Computed values of transverse speed of sound and shear modulus for crystals of three elements

The table lists the transverse speed of sound and shear modulus of 11 crystals of three elements, as calculated with CHGNet 0.3.0 in the chgnet package.

```
crystal         structure  transverse speed of sound (km/s)  shear modulus (GPa)
Ca3PbO              Pm-3m                             1.976                 19.0
Sr3PbO              Pm-3m                             1.695                 16.3
Sr3TeO6               R-3                             2.678                 37.4
SrZrO3   cubic perovskite                             3.505                 62.6
Mg3CdO4             Pm-3m                             3.203                 48.4
MgVO3    cubic perovskite                             3.465                 44.8
MgCr2O4            spinel                             3.290                 45.2
Ba3PbO              Pm-3m                             1.204                  8.9
Y3InN4               Cmmm                             2.808                 49.4
Mg3ZnO4             Pm-3m                             4.064                 71.0
K2NiF6              Fm-3m                             1.852                 10.3
```

Of all crystals listed, Mg3ZnO4 has the highest shear modulus (71.0 GPa), while Ba3PbO has the lowest (8.9 GPa). The table shows a tendency for the shear modulus to be higher in crystals whose transverse speed of sound is higher. One exception concerns MgVO3 and Y3InN4. The transverse speed of sound is higher for MgVO3 (3.465 km/s) than for Y3InN4 (2.808 km/s), while the shear modulus of MgVO3, at 44.8 GPa, is lower than that of Y3InN4, at 49.4 GPa. The series Ca3PbO 19.0 GPa, Sr3PbO 16.3 GPa, Ba3PbO 8.9 GPa exchanges one element for the next heavier member of its group. At each step, the shear modulus becomes smaller. Among the crystals listed, 3 contain lead. Their mean shear modulus is 14.7 GPa, compared with 46.1 GPa for the rest.